Calculated density of states near the Fermi level, change in volume per atom and distance to the site's neighbours of point defects in crystals that contain niobium

The table below collects the density of states near the Fermi level, change in volume per atom and distance to the site's neighbours of 7 point defects in crystals that contain niobium, all of which were calculated with HSE06 in the unnamed code.

```json
[
  {"crystal": "TaNb3Al12", "crystal structure": "P2/m", "defect": "Ge-doped, cell of 32 atoms", "DOS within 0.4 eV of the Fermi level (states/eV per atom)": 0.148, "change in volume (%)": -0.02, "mean distance to neighbours (Å)": 2.8215},
  {"crystal": "Nb2C", "crystal structure": "CdI2 type", "defect": "O-doped, cell of 27 atoms", "DOS within 0.4 eV of the Fermi level (states/eV per atom)": 0.311, "change in volume (%)": -0.22, "mean distance to neighbours (Å)": 2.2138},
  {"crystal": "Nb", "crystal structure": "bcc", "defect": "Cr-doped, cell of 32 atoms", "DOS within 0.4 eV of the Fermi level (states/eV per atom)": 1.096, "change in volume (%)": -1.12, "mean distance to neighbours (Å)": 2.7224},
  {"crystal": "NbN", "crystal structure": "NiAs type", "defect": "Ag-doped, cell of 36 atoms", "DOS within 0.4 eV of the Fermi level (states/eV per atom)": 0.166, "change in volume (%)": 0.85, "mean distance to neighbours (Å)": 2.3419},
  {"crystal": "Ta2Nb4C3", "crystal structure": "Cm", "defect": "Mo-doped, cell of 27 atoms", "DOS within 0.4 eV of the Fermi level (states/eV per atom)": 0.256, "change in volume (%)": -0.77, "mean distance to neighbours (Å)": 2.1461},
  {"crystal": "Ta2NbW5", "crystal structure": "P2/m", "defect": "25% Hf", "DOS within 0.4 eV of the Fermi level (states/eV per atom)": 0.553, "change in volume (%)": 1.06, "mean distance to neighbours (Å)": 2.8135},
  {"crystal": "Nb3Te", "crystal structure": "Pm-3n", "defect": "I-doped, cell of 32 atoms", "DOS within 0.4 eV of the Fermi level (states/eV per atom)": 0.427, "change in volume (%)": 0.14, "mean distance to neighbours (Å)": 2.9351}
]
```

No clear relation between the distance to the site's neighbours and the density of states near the Fermi level emerges from these results. Ge-doped TaNb3Al12 and Ta2NbW5 with 25% Hf have nearly the same distance to the site's neighbours, 2.8215 Å and 2.8135 Å, yet their values of density of states near the Fermi level differ clearly, at 0.148 states/eV per atom and 0.553 states/eV per atom. Of all the crystals listed, Cr-doped Nb shows the highest density of states near the Fermi level (1.096 states/eV per atom), while the lowest density of states near the Fermi level belongs to Ge-doped TaNb3Al12 (0.148 states/eV per atom).